### Shear modulus, formation energy and maximum zone-centre phonon frequency without LO shift of crystals that contain sulfur

This table covers 8 crystals that contain sulfur. Listed are shear modulus, formation energy and maximum zone-centre phonon frequency without LO shift, calculated at the PET-OMat-S+D3(BJ) level with UPET.

| crystal | structure | shear modulus (GPa) | formation energy (eV/atom) | max. phonon at Γ, no LO shift (cm⁻¹) |
|---|---|---|---|---|
| Bi6Te4Se3S2 | Cm | 16.84 | -0.330 | 191.60 |
| Sn3Se2S4 | P-1 | 20.67 | -0.488 | 317.09 |
| InS | P6_3/mmc | 17.79 | -0.604 | 295.56 |
| Cd5TeSeS3 | Imm2 | 14.67 | -0.574 | 270.21 |
| Sb2Te2S | R3m | 13.57 | -0.166 | 204.19 |
| Zn2BeS3 | R3m | 39.08 | -0.919 | 594.35 |
| HfSnSe3S | P3m1 | 24.92 | -0.894 | 320.14 |
| MoTeS | R3m | 35.45 | -0.603 | 427.01 |

Crystals with a higher maximum zone-centre phonon frequency without LO shift mostly have a lower formation energy. Sn3Se2S4 and InS run against this tendency. Sn3Se2S4 has the higher maximum zone-centre phonon frequency without LO shift, 317.09 cm⁻¹ against 295.56 cm⁻¹, yet its formation energy is higher: -0.488 eV/atom against -0.604 eV/atom. Of all entries, Sb2Te2S shows the highest formation energy and Zn2BeS3 the lowest: -0.166 eV/atom against -0.919 eV/atom.